### Calculated net spin moment per atom and degree of spin polarisation near the Fermi level of crystals that contain nitrogen

This table summarizes net spin moment per atom and degree of spin polarisation near the Fermi level of 13 crystals that contain nitrogen, as computed at the PBEsol level with Quantum ESPRESSO.

```
crystal	net moment per atom (μB)	degree of spin polarisation (%)
TaCrN2 (R-3m)	0.44	3.7
CrWCN (I-4m2)	0.47	21.3
CrFeN2 (P-4m2)	0.14	1.1
MnN (wurtzite)	0.62	41.7
HfCrN2 (P3m1)	0.56	11.5
ZrTiCr2N4 (Pmm2)	0.53	49.6
Ti2Ta3N5 (P-6m2)	0.09	2.4
VBeN2 (P6_3/mmc)	0.14	21.5
Fe3N (P-6m2)	0.69	37.0
Ta2Nb2CrN5 (C2/m)	0.26	6.1
Co3Sn2IN (R3m)	0.14	20.4
MnN (NiAs type)	0.87	27.2
HfTiCrN3 (Imm2)	0.34	17.9
```

In general, net spin moment per atom and degree of spin polarisation near the Fermi level rise together in this set. Compared with VBeN2, TaCrN2 has a larger net spin moment per atom (0.44 μB versus 0.14 μB) and yet a lower degree of spin polarisation near the Fermi level (3.7 % versus 21.5 %). Among all entries, MnN (NiAs type) has the largest net spin moment per atom at 0.87 μB, while Ti2Ta3N5 has the smallest at 0.09 μB. As with any such calculation, the results leave open whether all of these crystals can be made. Several exist only on paper.